For 14 crystals that contain calcium, the table gives the formation energy and volume per atom as calculated with PET-OMat-S in UPET 0.3.1. Mean atomic masses are given by the formula of each crystal and are not calculated results.

<table>
<tr><th>crystal</th><th>structure</th><th>formation energy (eV/atom)</th><th>mean atomic mass (u)</th><th>volume per atom (Å³)</th></tr>
<tr><td>CaMnFeP2</td><td>I-4m2</td><td>-0.8330</td><td>43</td><td>14.71</td></tr>
<tr><td>CaH2</td><td>rutile</td><td>-0.4677</td><td>14</td><td>15.84</td></tr>
<tr><td>CaScTlN2</td><td>R3m</td><td>-0.8224</td><td>63</td><td>16.31</td></tr>
<tr><td>CaGaSiH</td><td>P3m1</td><td>-0.3796</td><td>35</td><td>17.22</td></tr>
<tr><td>CaCo2S4</td><td>spinel</td><td>-0.6911</td><td>41</td><td>18.49</td></tr>
<tr><td>CaCuP</td><td>P6_3/mmc</td><td>-0.8770</td><td>45</td><td>18.50</td></tr>
<tr><td>CaCoPdSb2</td><td>I-4m2</td><td>-0.4390</td><td>90</td><td>22.03</td></tr>
<tr><td>CaGe2</td><td>CdI2 type</td><td>-0.4782</td><td>62</td><td>23.66</td></tr>
<tr><td>CaY2Ge2</td><td>P4/mbm</td><td>-0.7458</td><td>73</td><td>24.93</td></tr>
<tr><td>CaMnSb2</td><td>I4/mmm</td><td>-0.3817</td><td>85</td><td>25.12</td></tr>
<tr><td>CaMgGe</td><td>half-Heusler</td><td>-0.4858</td><td>46</td><td>26.15</td></tr>
<tr><td>Ca2GaSn</td><td>Amm2</td><td>-0.5763</td><td>67</td><td>28.76</td></tr>
<tr><td>CaSm</td><td>P4/mmm</td><td>0.1381</td><td>95</td><td>36.66</td></tr>
<tr><td>CaMgAsI</td><td>Pmm2</td><td>-0.9169</td><td>67</td><td>37.37</td></tr>
</table>

Crystals with a higher mean atomic mass tend to have a larger volume per atom as well, though not without exception. Compare CaCoPdSb2 and CaMgGe: the first has the higher mean atomic mass, 90 u against 46 u, but its volume per atom is smaller, 22.03 Å³ against 26.15 Å³.